Calculated gap between filled and empty levels and distance to the site's neighbours of fluorine-doped crystals that contain nitrogen

Here we collect 8 fluorine-doped crystals that contain nitrogen and their gap between filled and empty levels and distance to the site's neighbours. Every value was calculated with PBEsol, using the unnamed code.

```json
[
  {"crystal": "BN", "crystal structure": "wurtzite", "defect": "F-doped, cell of 72 atoms", "gap between filled and empty levels (eV)": 1.09, "mean distance to neighbours (Å)": 1.831},
  {"crystal": "CuPN2", "crystal structure": "I-42d", "defect": "F-doped, cell of 32 atoms", "gap between filled and empty levels (eV)": 1.32, "mean distance to neighbours (Å)": 1.931},
  {"crystal": "MgSiN2", "crystal structure": "Pna2_1", "defect": "F-doped, cell of 32 atoms", "gap between filled and empty levels (eV)": 2.68, "mean distance to neighbours (Å)": 1.904},
  {"crystal": "GeN2", "crystal structure": "Pa-3", "defect": "F-doped, cell of 24 atoms", "gap between filled and empty levels (eV)": 1.99, "mean distance to neighbours (Å)": 2.028},
  {"crystal": "ZnGeN2", "crystal structure": "Pna2_1", "defect": "F-doped, cell of 32 atoms", "gap between filled and empty levels (eV)": 1.93, "mean distance to neighbours (Å)": 2.212},
  {"crystal": "InN", "crystal structure": "wurtzite", "defect": "F-doped, cell of 36 atoms", "gap between filled and empty levels (eV)": 0.00, "mean distance to neighbours (Å)": 2.361},
  {"crystal": "Hf3N4", "crystal structure": "I-43d", "defect": "F-doped, cell of 28 atoms", "gap between filled and empty levels (eV)": 0.00, "mean distance to neighbours (Å)": 2.507},
  {"crystal": "GaN", "crystal structure": "zinc blende", "defect": "F-doped, cell of 32 atoms", "gap between filled and empty levels (eV)": 0.98, "mean distance to neighbours (Å)": 2.229}
]
```

Of all crystals in the table, F-doped Hf3N4 has the largest distance to the site's neighbours (2.507 Å) and F-doped BN the smallest distance to the site's neighbours (1.831 Å). On the whole, the distance to the site's neighbours and the gap between filled and empty levels move in opposite directions: a larger distance to the site's neighbours tends to come with a smaller gap between filled and empty levels. F-doped GeN2 and F-doped BN go the other way. Although the distance to the site's neighbours of F-doped GeN2 (2.028 Å) is larger than that of F-doped BN (1.831 Å), the gap between filled and empty levels of F-doped GeN2 (1.99 eV) is larger than that of F-doped BN (1.09 eV). F-doped CuPN2 and F-doped MgSiN2 are a good example that a similar distance to the site's neighbours does not mean a similar gap between filled and empty levels: 1.931 Å and 1.904 Å, but 1.32 eV and 2.68 eV.